Using GPAW with PBEsol, we calculated the volume per atom, minimum direct gap and formation energy of 12 crystals that contain germanium, and the results are collected in the table.

| crystal | volume per atom (Å³) | minimum direct gap (eV) | formation energy (eV/atom) |
|---|---|---|---|
| MgGeH6 (R-3) | 8.70 | 0.524 | 0.165 |
| Ge3SnO8 (Cmmm) | 10.12 | 1.133 | -1.731 |
| Hf2GeO6 (P-3m1) | 10.19 | 2.237 | -2.681 |
| Y4HfGe3O14 (R-3m) | 11.50 | 3.649 | -2.950 |
| Hf5GeN8 (R-3m) | 12.68 | 0.772 | -1.322 |
| OsGe (P2_13) | 14.51 | 0.401 | 0.066 |
| GeO2 (I-42d) | 16.09 | 3.908 | -1.628 |
| Hf2NiPtGe2 (R3m) | 17.66 | 1.260 | -0.867 |
| Ge2TeS (R3m) | 22.41 | 0.332 | -0.174 |
| Ge3Te2S (Cm) | 23.73 | 0.433 | -0.150 |
| Ge3Sn2Te3S2 (Cm) | 25.11 | 0.219 | -0.237 |
| Sc2GeTe2Se2 (Imm2) | 25.33 | 0.245 | -0.988 |

Across the table, formation energy mostly falls as minimum direct gap increases, so a larger minimum direct gap tends to mean a lower formation energy. Consider MgGeH6 and Ge3Sn2Te3S2. Although the minimum direct gap of MgGeH6 is larger (0.524 eV against 0.219 eV), its formation energy is higher: 0.165 eV/atom against -0.237 eV/atom. Crystals that contain oxygen, 4 in all, reach a mean formation energy of -2.248 eV/atom. The remaining ones come to -0.438 eV/atom. MgGeH6 has the highest formation energy in the table, at 0.165 eV/atom, and Y4HfGe3O14 the lowest, at -2.950 eV/atom.